# Values of gap between filled and empty levels and maximum atomic spin moment in point defects in crystals that contain tantalum

The table lists the gap between filled and empty levels and maximum atomic spin moment of 10 point defects in crystals that contain tantalum, calculated with r2SCAN in VASP 6.6.1.

```
crystal	crystal structure	defect	gap between filled and empty levels (eV)	max. spin moment of an atom (μB)
TaPO5	C2/c	Sn-doped, cell of 28 atoms	1.471	0.695
Ta2NbSbO10	Cm	5% N	1.400	0.573
LiTaO3	R3c	Al-doped, cell of 40 atoms	0.805	0.511
YScTa2O8	P2	H interstitial, cell of 25 atoms	0.646	0.329
TaInO4	P2/c	3.12% H	0.366	0.264
Na2TaO3	C2/m	Pb-doped, cell of 36 atoms	0.028	0.144
Ta2O5	Pmmn	25% Zr	0.000	0.236
La2TaNbO8	C2	Sr-doped, cell of 24 atoms	0.000	0.091
Ba2LaTaO6	R-3	Ti-doped, cell of 40 atoms	0.000	0.126
LaTa2AlO8	C2	Ta vacancy (6-fold site), cell of 35 atoms	0.000	0.145
```

Crystals with a larger gap between filled and empty levels generally have a larger maximum atomic spin moment as well. Take Pb-doped Na2TaO3 and Ta2O5 with 25% Zr. The gap between filled and empty levels of Pb-doped Na2TaO3 is larger, 0.028 eV against 0.000 eV, but its maximum atomic spin moment, 0.144 μB, is smaller than that of Ta2O5 with 25% Zr, 0.236 μB. Averaged over the 3 crystals that contain lanthanum, the gap between filled and empty levels is 0.000 eV, compared with 0.674 eV for the remaining entries.